Young's modulus and band gap in crystals that contain oxygen, calculated values

The Young's modulus and band gap of 10 crystals that contain oxygen are given below. Each value is a calculated result. The calculations used PBEsol in VASP 6.6.1.

| crystal | structure | Young's modulus (GPa) | band gap (eV) |
|---|---|---|---|
| HfSi2GeO8 | Pmmm | 347.9 | 1.754 |
| HfSnO4 | Pmn2_1 | 251.9 | 2.280 |
| BaCrO3 | cubic perovskite | 227.0 | 0.000 |
| RbBiO3 | cubic perovskite | 172.7 | 0.000 |
| ZrHfTiSiO8 | P2 | 170.3 | 2.666 |
| ScNO4 | I4_1/amd | 163.0 | 3.336 |
| MgZnCdSnO4 | Pmmm | 142.9 | 0.000 |
| GaHgO2 | P6_3/mmc | 112.1 | 0.000 |
| Ba3SrO4 | Pm-3m | 105.9 | 1.948 |
| Rb2KTaNb2O9 | P3m1 | 101.8 | 2.167 |

Of all crystals here, HfSi2GeO8 has the highest Young's modulus. Its value is 347.9 GPa. The lowest Young's modulus is that of Rb2KTaNb2O9, at 101.8 GPa. In this table, the band gap and the Young's modulus show no clear relation. The 3 crystals that contain hafnium have a mean Young's modulus of 256.7 GPa. The remaining crystals average 146.5 GPa. Not all of these crystals are known to be makeable. Calculations like these cannot decide that. Some exist only on paper.